This table contains 16 elemental crystals. Their Debye temperature and mean nearest-neighbour distance were not taken from experiment but calculated with WC in GPAW.

| crystal | elastic Debye temperature (K) | mean nearest-neighbour distance (Å) |
|---|---|---|
| C (diamond) | 2228.5 | 1.540 |
| Si (diamond) | 624.7 | 2.355 |
| Si (P6_3/mmc) | 620.5 | 2.350 |
| Ru (fcc) | 556.1 | 2.669 |
| Rh (fcc) | 503.5 | 2.687 |
| Mo (bcc) | 464.2 | 2.714 |
| Ir (fcc) | 441.9 | 2.714 |
| W (bcc) | 375.6 | 2.737 |
| Ge (diamond) | 343.7 | 2.463 |
| Sc (fcc) | 322.7 | 3.218 |
| Pd (fcc) | 296.3 | 2.750 |
| Ta (bcc) | 260.7 | 2.849 |
| Pt (fcc) | 242.5 | 2.780 |
| Nb (bcc) | 230.7 | 2.834 |
| Hf (fcc) | 221.5 | 3.133 |
| Sn (diamond) | 199.3 | 2.827 |

Crystals with a larger mean nearest-neighbour distance tend to have a lower Debye temperature. One deviation is found for Sc and Sn. The mean nearest-neighbour distance is 3.218 Å for Sc and 2.827 Å for Sn, while the Debye temperature is 322.7 K and 199.3 K, so the Debye temperature of Sc is higher despite its larger mean nearest-neighbour distance. Another exception is given by Mo and Ge. Although the mean nearest-neighbour distance of Mo is larger than that of Ge (2.714 Å against 2.463 Å), the Debye temperature of Mo is higher (464.2 K against 343.7 K). Of all entries, C has the highest Debye temperature, at 2228.5 K, and Sn the lowest, at 199.3 K.